Computed density and volume per atom of crystals of three elements

For 9 crystals of three elements, density and volume per atom were calculated with MACE-MPA-0 in MACE. The table sums up what came out. Keep in mind that the mean atomic mass is taken from the formula rather than calculated.

```
crystal	structure	density (g/cm³)	volume per atom (Å³)	mean atomic mass (u)
TiPt4Si3	Pm	11.98	15.813	114
BaTiTe3	P6_3/mmc	5.92	31.841	114
In2SeS	P4/nmm	5.76	24.568	85
NaBiS2	P4/mmm	5.25	23.432	74
Cr2Ru2N	P4/mmm	9.38	11.335	64
CoNiSi	half-Heusler	6.17	13.069	49
Fe3CoB4	Pm	7.22	7.758	34
VSiC2	P6_3mc	3.86	11.095	26
CrMoB8	C2/m	4.82	8.082	23
```

For volume per atom, the range runs from 7.758 Å³ for Fe3CoB4 up to 31.841 Å³ for BaTiTe3. In most cases a higher mean atomic mass goes along with a larger volume per atom. Compare TiPt4Si3 with In2SeS: TiPt4Si3 has the higher mean atomic mass, 114 u against 85 u, and still its volume per atom is smaller, 15.813 Å³ against 24.568 Å³.